VASP was used to calculate the effective hole mass, volume per atom and band gap of 9 crystals that contain tantalum with MS2, and the results were entered in the table.

| crystal | structure | hole mass (mₑ) | volume per atom (Å³) | band gap (eV) |
|---|---|---|---|---|
| K4TaNb3S12 | R3m | 0.69 | 23.723 | 0.64 |
| K4Ta3NbS12 | R3m | 0.69 | 23.449 | 0.72 |
| KTaS3 | R3m | 0.69 | 23.327 | 0.79 |
| Li2TaVO6 | P4/m | 1.80 | 10.395 | 1.08 |
| TaSbO5 | P2/m | 1.59 | 12.220 | 1.26 |
| Ta2MoO8 | Cmm2 | 2.38 | 13.843 | 1.48 |
| TaAlPb2O6 | P4/mmm | 0.45 | 12.161 | 1.50 |
| Li2TaNbO6 | P4/m | 1.74 | 11.284 | 2.25 |
| Li2TaSbO6 | P4/m | 1.56 | 11.193 | 2.28 |

Li2TaSbO6 showed the largest band gap in the table (2.28 eV), while the smallest band gap, 0.64 eV, was found for K4TaNb3S12. The crystals with the larger volume per atom generally had the smaller band gap. Not every crystal followed this tendency. TaAlPb2O6, with a volume per atom of 12.161 Å³, had a larger volume per atom than Li2TaVO6 (10.395 Å³), yet its band gap of 1.50 eV was larger than the 1.08 eV of Li2TaVO6. Averaged over the 3 crystals that contain potassium, the band gap was 0.72 eV, and over the rest 1.64 eV.

Calculations of this kind did not show whether all of these crystals can be made, and some of them exist only on paper.